Calculations with HSE06, carried out in VASP, provide the band gap and electron affinity of the 11 films with (100) faces listed below. All crystal structures had been relaxed with PBE before the present calculations were made.

```
crystal          crystal structure    film  band gap (eV)  electron affinity (eV)
SiGeO4(100)                   P2_1  13.2 Å          2.710                   5.109
BiSbSe3(100)                  Pnma  17.4 Å          1.469                   4.272
GeSnO4(100)                P-42_1m   7.0 Å          3.135                   6.053
Li3PSe4(100)                 I-42m  11.9 Å          2.319                   3.626
Zn5TeSe2S2(100)              I-4m2   8.1 Å          2.454                   3.384
TiO2(100)                 I4_1/amd   3.8 Å          4.262                   4.273
SnO2(100)                     Pbcn   7.2 Å          2.538                   6.553
SiO2(100)                 P4_12_12  10.2 Å          3.793                   4.499
Cs2CdCl4(100)               I4/mmm  13.4 Å          4.252                   2.614
In3AsP2(100)                 I-4m2   6.4 Å          1.222                   4.255
In3SbP2(100)                  Imm2   8.7 Å          1.712                   3.668
```

The band gap ranges from 1.222 eV for In3AsP2(100) to 4.262 eV for TiO2(100). No clear relation between band gap and electron affinity is apparent in this table. For TiO2(100) and Cs2CdCl4(100), the band gap differs only slightly (4.262 eV against 4.252 eV), whereas the electron affinity differs markedly (4.273 eV against 2.614 eV).